**Calculated maximum gap near the Fermi level, change in volume per atom and distance to the site's neighbours for point defects in crystals that contain phosphorus**

This table gives 10 point defects in crystals that contain phosphorus with their maximum gap near the Fermi level, change in volume per atom and distance to the site's neighbours, calculated in VASP 6.6.1 with PBE.

```
crystal     crystal structure                                         defect  max. gap near the Fermi level (eV)  change in volume (%)  mean distance to neighbours (Å)
Al3Ga3AsP5                 Cm                     Pb-doped, cell of 24 atoms                                 0.4                   3.5                           2.6897
AlInP2                    R3m                     Pb-doped, cell of 28 atoms                                 0.7                   1.5                           2.6958
InP               zinc blende                                       6.25% Sn                                 0.3                   1.0                           2.6233
AlGa2In3P6               P3m1                     Hg-doped, cell of 36 atoms                                 0.7                   1.0                           2.5756
GaInP2                   P3m1                                       11.1% Cd                                 0.5                   0.9                           2.5814
Al5AsP4                   I-4                     Te-doped, cell of 40 atoms                                 1.5                   0.8                           2.6965
AlP               zinc blende                     Sn-doped, cell of 54 atoms                                 1.6                   0.7                           2.5387
Ga2AsP                  P-4m2  25% Si, +1% biaxial strain in the (001) plane                                 0.4                   0.6                           2.4093
Al5As4P                  Imm2                     Ge-doped, cell of 30 atoms                                 1.1                   0.3                           2.4667
Al5GaAsP5                  Cm                                        6.67% S                                 1.5                  -0.4                           2.4503
```

Crystals with a larger change in volume per atom mostly have a larger distance to the site's neighbours, with some exceptions. Compare InP with 6.25% Sn and Te-doped Al5AsP4. InP with 6.25% Sn has a larger change in volume per atom (1.0 % vs 0.8 %), but its distance to the site's neighbours is smaller: 2.6233 Å vs 2.6965 Å.